# Computed values of band gaps for crystals of space group I4/mcm

The table lists the band gaps of 8 crystals of space group I4/mcm, as calculated with PBEsol in GPAW. All crystal structures had first been relaxed with LDA before the values were calculated. The mean atomic mass given in the table is derived from the formula, not from the calculations. The band gaps given by PBEsol are, as a rule, smaller than the measured values.

```json
[
  {"crystal": "Hf2Si", "mean atomic mass (u)": 128, "band gap (eV)": 0.00},
  {"crystal": "ZnSnSe2", "mean atomic mass (u)": 86, "band gap (eV)": 0.00},
  {"crystal": "ZnSnTe2", "mean atomic mass (u)": 110, "band gap (eV)": 0.00},
  {"crystal": "Ta2Si", "mean atomic mass (u)": 130, "band gap (eV)": 0.00},
  {"crystal": "PbTiO3", "mean atomic mass (u)": 61, "band gap (eV)": 1.42},
  {"crystal": "SrTiO3", "mean atomic mass (u)": 37, "band gap (eV)": 2.04},
  {"crystal": "MgTiO3", "mean atomic mass (u)": 24, "band gap (eV)": 2.19},
  {"crystal": "CaTiO3", "mean atomic mass (u)": 27, "band gap (eV)": 2.43}
]
```

Where the mean atomic mass is higher, the band gap is, as a rule, smaller. Against this trend, the band gap of CaTiO3 (2.43 eV) is larger than that of MgTiO3 (2.19 eV), even though the mean atomic mass of CaTiO3 (27 u) is higher than that of MgTiO3 (24 u).

Along MgTiO3 2.19 eV, CaTiO3 2.43 eV, SrTiO3 2.04 eV, where only one element changes down a group of the periodic table, the band gap neither rises nor falls consistently. The 4 crystals that contain oxygen have a mean band gap of 2.02 eV, the others one of 0.00 eV.